We ran PBEsol in GPAW on 11 crystals of space group Immm. What came out is the product of resistivity and mean free path and lattice parameter b you see in the table.

```
crystal  resistivity × mean free path (×10⁻¹⁶ Ω m²)   b (Å)
ScHfB4                                       12.670  5.4174
VNi2                                          6.717  3.5231
Rh2Ir                                         4.349  3.8054
CrMoB4                                        8.147  5.1935
Ta2NbC3                                       7.882  4.4435
PdRh2                                         4.393  3.8042
LuTiB4                                       12.239  5.3935
ZrNbB4                                        9.626  5.4054
Hf2VC3                                       12.857  4.4890
NbVB4                                         7.065  5.2710
NiRh2                                         4.934  3.6465
```

The product of resistivity and mean free path runs from 4.349 ×10⁻¹⁶ Ω m² for Rh2Ir up to 12.857 ×10⁻¹⁶ Ω m² for Hf2VC3. Now compare the lattice parameter b with the product of resistivity and mean free path. A larger lattice parameter b mostly comes with a larger product of resistivity and mean free path. Here's an exception. The lattice parameter b of Rh2Ir, 3.8054 Å, is larger than the 3.5231 Å of VNi2. Even so, the product of resistivity and mean free path of Rh2Ir is smaller: 4.349 ×10⁻¹⁶ Ω m², where VNi2 has 6.717 ×10⁻¹⁶ Ω m². The lattice parameter b of Ta2NbC3 is 4.4435 Å. For Hf2VC3 it's 4.4890 Å. Almost the same. But the product of resistivity and mean free path is 7.882 ×10⁻¹⁶ Ω m² for one and 12.857 ×10⁻¹⁶ Ω m² for the other. Split the table. The 3 crystals that contain rhodium have a mean product of resistivity and mean free path of 4.559 ×10⁻¹⁶ Ω m². The others have 9.650 ×10⁻¹⁶ Ω m².